Calculated bulk moduli of crystals of the CsCl type

Calculations with PBEsol in the unnamed code yield the bulk moduli of 7 crystals of the CsCl type, which the table collects. Unlike the other columns, the mean atomic mass is taken from the formula, not from the calculations.

| crystal | mean atomic mass (u) | bulk modulus (GPa) |
|---|---|---|
| AuZn | 131.2 | 143 |
| TiCo | 53.4 | 196 |
| CoGa | 64.3 | 201 |
| HoRh | 133.9 | 114 |
| CoAl | 43.0 | 194 |
| GdRh | 130.1 | 116 |
| MnPd | 80.7 | 156 |

The highest bulk modulus in the table belongs to CoGa, the lowest bulk modulus to HoRh. On the whole, a higher bulk modulus goes with a lower mean atomic mass. CoGa and CoAl depart from this pattern. The bulk modulus is higher for CoGa (201 GPa) than for CoAl (194 GPa), yet the mean atomic mass of CoGa, at 64.3 u, is higher than the 43.0 u found for CoAl. Taking the 3 crystals that contain cobalt as a group, their mean bulk modulus is 197 GPa, against 132 GPa for all others.